# Crystals that contain rubidium, calculated elastic constant C13, density, elastic constant C12 and elastic constant C11

The table lists the elastic constant C13, density, elastic constant C12 and elastic constant C11 of 7 crystals that contain rubidium, calculated with SevenNet-l3i5 in SevenNet.

| crystal | C13 (GPa) | density (g/cm³) | C12 (GPa) | C11 (GPa) |
|---|---|---|---|---|
| RbBiO2 (R-3m) | 36.37 | 7.0 | 45.3 | 124 |
| Rb2Hf2O5 (P4/mmm) | 42.61 | 6.7 | 125.2 | 170 |
| RbAgBr2 (P-3m1) | 16.50 | 4.5 | 18.9 | 26 |
| RbKMg2F6 (P4/mmm) | 39.02 | 3.5 | 39.7 | 116 |
| Rb2ZnCoCl6 (P-3m1) | 5.58 | 3.2 | 10.8 | 25 |
| Cs2RbCl3 (I4/mmm) | 1.41 | 3.0 | 11.8 | 14 |
| RbMg2BO3F2 (R32) | 9.15 | 2.4 | 36.1 | 93 |

The density is highest for RbBiO2 and lowest for RbMg2BO3F2, at 7.0 g/cm³ and 2.4 g/cm³. As a rule, the density is higher where the elastic constant C13 is higher. The tendency fails for Rb2Hf2O5 compared with RbBiO2: elastic constant C13 42.61 GPa against 36.37 GPa, yet density 6.7 g/cm³ against 7.0 g/cm³, so its density is lower despite its higher elastic constant C13.